The table lists the formation energy and volume per atom of 14 crystals of space group Cmmm, calculated with PBEsol in SIESTA. We take the mean atomic mass from the chemical formula. No calculation is needed for it.

| crystal | mean atomic mass (u) | formation energy (eV/atom) | volume per atom (Å³) |
|---|---|---|---|
| YNiSi3 | 46.4 | -0.789 | 16.010 |
| ZrV3N4 | 37.5 | -1.567 | 9.420 |
| AgAu2 | 167.3 | 0.028 | 17.453 |
| CoPd3Si8 | 50.2 | -0.334 | 14.901 |
| YGa3Ni | 71.4 | -0.527 | 17.680 |
| In3Sn | 115.8 | -0.004 | 26.291 |
| PtSO | 81.0 | -0.287 | 14.311 |
| PtRuS4 | 70.7 | -0.256 | 17.757 |
| TaAlSe2O2 | 66.3 | -1.564 | 15.404 |
| TaNb2P3 | 76.6 | -0.663 | 15.969 |
| LiInO2 | 38.4 | -1.719 | 13.453 |
| ZnCdF4 | 42.3 | -2.263 | 13.498 |
| CoNi3Si8 | 38.3 | -0.501 | 12.871 |
| CoPt3Si8 | 72.4 | -0.496 | 15.179 |

As a rule, the volume per atom is larger where the mean atomic mass is higher. PtSO runs against this tendency: its mean atomic mass is higher than that of YNiSi3 (81.0 u against 46.4 u), yet its volume per atom is smaller (14.311 Å³ against 16.010 Å³).